Computed minimum direct gap and ionisation energy across films with (110) faces

Using SIESTA 5.4.2 with PBE, we obtained the minimum direct gap and ionisation energy of 9 films with (110) faces, listed below. Structural relaxation was done separately, with PBEsol.

```
crystal       crystal structure                     film  minimum direct gap (eV)  ionisation energy (eV)
ZnBe3O4(110)               Amm2                    5.1 Å                    3.328                     6.5
TiO2(110)                  C2/m                    7.1 Å                    2.955                     7.2
GaN(110)                      –  10 Å, Ga at the surface                    1.771                     5.7
NaLaS2(110)            I4_1/amd                    8.1 Å                    2.439                     4.5
SiO2(110)                rutile                   11.9 Å                    3.913                     8.0
GeO2(110)                C222_1                    4.4 Å                    3.568                     8.1
Ca3BN3(110)              P4/mmm                    7.5 Å                    1.058                     2.5
ZrHfO4(110)              I4_1/a                    3.6 Å                    3.753                     6.0
InP(110)            zinc blende                   16.6 Å                    1.199                     5.0
```

The minimum direct gap is largest for SiO2(110) (3.913 eV) and smallest for Ca3BN3(110) (1.058 eV). Crystals with a higher ionisation energy tend to have a larger minimum direct gap as well.

TiO2(110) and ZrHfO4(110) go against this trend: TiO2(110) has the higher ionisation energy of the two (7.2 eV against 6.0 eV), yet its minimum direct gap is smaller (2.955 eV against 3.753 eV). The mean minimum direct gap comes to 3.503 eV across the 5 crystals that contain oxygen, and to 1.617 eV across the others.